**Table of band gap and net spin moment per atom for crystals of three elements**

This table contains 9 crystals of three elements. For each, the band gap and net spin moment per atom were calculated with HSE06 in VASP. The crystal structures were relaxed beforehand with r2SCAN.

| crystal | band gap (eV) | net moment per atom (μB) |
|---|---|---|
| VGaO3 (R3c) | 2.8 | 0.4 |
| NbCo2Pt (Heusler) | 0.0 | 0.9 |
| Sr3Ru2O7 (I4/mmm) | 0.0 | 0.3 |
| TiFeO3 (R3c) | 1.7 | 0.8 |
| MnGeO3 (R-3) | 3.6 | 0.0 |
| Ca3Mn2O8 (R-3m) | 3.1 | 0.3 |
| NiBiO3 (Imma) | 0.0 | 0.2 |
| MgNi2O4 (spinel) | 0.0 | 0.3 |
| TaFeO4 (P2_1/c) | 2.5 | 0.8 |

The table shows no clear relation between the band gap and the net spin moment per atom.